## Computed distance to the site's neighbours and change in volume per atom for point defects in crystals that contain oxygen

Here we look at 16 point defects in crystals that contain oxygen. For each one, the distance to the site's neighbours and change in volume per atom were computed with CHGNet 0.3.0, using the chgnet package, and the results are collected in the table.

| crystal | crystal structure | defect | mean distance to neighbours (Å) | change in volume (%) |
|---|---|---|---|---|
| CdSeO3 | Pnma | 8.33% N | 1.732 | 0.457 |
| ZrSn3O8 | Immm | Si-doped, cell of 24 atoms | 1.875 | -4.792 |
| Cu4O3 | I4_1/amd | 16.7% N | 1.892 | -0.677 |
| AlInCu2O4 | P-6m2 | 4.17% N | 1.932 | 0.421 |
| W3MoO12 | Pmm2 | F-doped, cell of 32 atoms | 2.058 | 0.609 |
| MgO | zinc blende | Li-doped, cell of 32 atoms | 2.069 | 1.244 |
| YCuO2 | R-3m | 14.3% Cd | 2.071 | 0.798 |
| Na2TaNbO6 | R3 | Hf-doped, cell of 40 atoms | 2.098 | 1.428 |
| Ba2ZrTiO6 | P4mm | 16.7% N | 2.127 | 1.288 |
| NiO | R-3m | Fe-doped, cell of 28 atoms | 2.128 | 0.877 |
| VO2 | P4_2/mnm | Bi-doped, cell of 24 atoms | 2.246 | 6.803 |
| LiNbO2 | P6_3/mmc | 12.5% Na | 2.246 | 1.770 |
| Bi2SeO2 | I4/mmm | 10% Pb | 2.530 | 3.706 |
| ZrTiPb2O6 | P4mm | 8.33% Cl | 2.555 | 14.207 |
| Y2Si2O7 | P2_1/m | Ba-doped, cell of 44 atoms | 2.716 | 1.607 |
| La2O3 | P-3m1 | 16.7% P | 2.923 | 15.623 |

The largest distance to the site's neighbours belongs to La2O3 with 16.7% P (2.923 Å), the smallest to CdSeO3 with 8.33% N (1.732 Å). As a rough rule, crystals with a larger change in volume per atom also tend to have a larger distance to the site's neighbours. Not every pair follows this rule. Bi-doped VO2 has a larger change in volume per atom than Ba-doped Y2Si2O7 (6.803 % against 1.607 %), yet its distance to the site's neighbours is smaller: 2.246 Å against 2.716 Å. Group the crystals by whether they contain copper. The 3 that do have a mean distance to the site's neighbours of 1.965 Å, the others one of 2.254 Å.